# Calculated mean nearest-neighbour distance and elastic constant C12 for crystals of space group P4/mmm that contain nitrogen

Calculations with PET-MAD-S 1.6 in UPET 0.3.1 provide the mean nearest-neighbour distance and elastic constant C12 of the 9 crystals of space group P4/mmm that contain nitrogen compiled below.

| crystal | mean nearest-neighbour distance (Å) | C12 (GPa) |
|---|---|---|
| ZrHfCN | 2.3084 | 158 |
| Y2GaInN4 | 2.2593 | 78 |
| Sr6SiSN2 | 2.7324 | 30 |
| CsCd4AsN2 | 2.5477 | 25 |
| HfTiN2 | 2.2038 | 205 |
| HfWCN | 2.2053 | 289 |
| In2CN | 2.3501 | 117 |
| Sc2CN | 2.2814 | 127 |
| GaInN2 | 2.2298 | 78 |

Crystals with a larger mean nearest-neighbour distance tend to have a lower elastic constant C12. The tendency does not hold for ZrHfCN relative to GaInN2: with 2.3084 Å against 2.2298 Å, ZrHfCN has the larger mean nearest-neighbour distance, but its elastic constant C12 of 158 GPa is higher than that of GaInN2, 78 GPa. Sr6SiSN2 has the largest mean nearest-neighbour distance in the table (2.7324 Å), and HfTiN2 the smallest mean nearest-neighbour distance (2.2038 Å).